Calculated work function, maximum atomic spin moment and density of states near the Fermi level of films with (100) faces

We calculated the work function, maximum atomic spin moment and density of states near the Fermi level of 10 films with (100) faces with PBEsol, using Quantum ESPRESSO 7.5, and collected the results in this table.

```
crystal        crystal structure                    film  work function (eV)  max. spin moment of an atom (μB)  DOS within 0.2 eV of the Fermi level (states/eV per atom)
V2SO3(100)                     –   9 Å, S at the surface               5.786                               1.0                                                        0.4
Ni3PdPt2(100)                  –  8 Å, Pt at the surface               5.508                               0.8                                                        1.5
CoNi2(100)                  C2/m                   6.0 Å               5.191                               1.8                                                        1.5
NaNiO2(100)                 C2/m                  10.1 Å               5.144                               0.7                                                        0.2
MnCoB2(100)               Pmn2_1                   7.5 Å               5.091                               2.6                                                        0.5
InCo2Au(100)                   –  7 Å, Co at the surface               4.620                               1.8                                                        1.6
Co6Pd(100)                  C2/m                   7.8 Å               4.513                               2.0                                                        1.2
MnGaNi2(100)              I4/mmm                   3.7 Å               4.396                               3.7                                                        0.6
InFe2Sb(100)                P2_1                  10.0 Å               4.394                               2.4                                                        0.7
CaMn2Ge2(100)             I4/mmm                   7.9 Å               4.043                               2.8                                                        0.6
```

In most cases, the crystals with a larger maximum atomic spin moment show a smaller work function. V2SO3(100) and NaNiO2(100) go against the trend. With 1.0 μB against 0.7 μB, V2SO3(100) has the larger maximum atomic spin moment, yet its work function of 5.786 eV is larger than the 5.144 eV of NaNiO2(100). The same happens with MnCoB2(100) and Co6Pd(100): MnCoB2(100) has the larger maximum atomic spin moment, 2.6 μB versus 2.0 μB, while its work function is larger, 5.091 eV versus 4.513 eV. The 3 crystals that contain manganese have a mean maximum atomic spin moment of 3.0 μB, the others one of 1.5 μB.